What the table holds is the distance to the site's neighbours and change in volume per atom of 11 point defects in crystals that contain titanium, and every value comes from an LDA calculation run in VASP.

| crystal | crystal structure | defect | mean distance to neighbours (Å) | change in volume (%) |
|---|---|---|---|---|
| ZrTi2Pb3O9 | Pmm2 | Cl-doped, cell of 30 atoms | 2.50 | 8.259 |
| Ti2Nb3N5 | P-6m2 | 25% Hf | 2.23 | 1.975 |
| Ti4Co7Ge6 | Im-3m | 7.14% Ru | 2.41 | 1.276 |
| TiSi | Pnma | 6.25% Mg | 2.65 | 1.094 |
| TiTaNbC3 | I4mm | Zr-doped, cell of 30 atoms | 2.24 | 1.018 |
| TiAu4 | I4/m | 25% Ta | 2.84 | 0.668 |
| Hf3TiSi2C6 | P31m | B-doped, cell of 36 atoms | 2.03 | 0.174 |
| Ti3Cr3C2N4 | P3m1 | 11.1% Mn | 2.02 | -0.014 |
| TiAu | P4/nmm | 25% Ag | 2.94 | -0.319 |
| HfTi2CN2 | P-3m1 | V-doped, cell of 24 atoms | 2.13 | -0.752 |
| ZrTi3Si4 | Pm | W-doped, cell of 32 atoms | 2.61 | -1.740 |

Of all the crystals here, Cl-doped ZrTi2Pb3O9 gives the largest change in volume per atom, 8.259 %, and W-doped ZrTi3Si4 the smallest change in volume per atom, -1.740 %. Here the change in volume per atom doesn't say much about the distance to the site's neighbours, and the two don't line up in any clear way.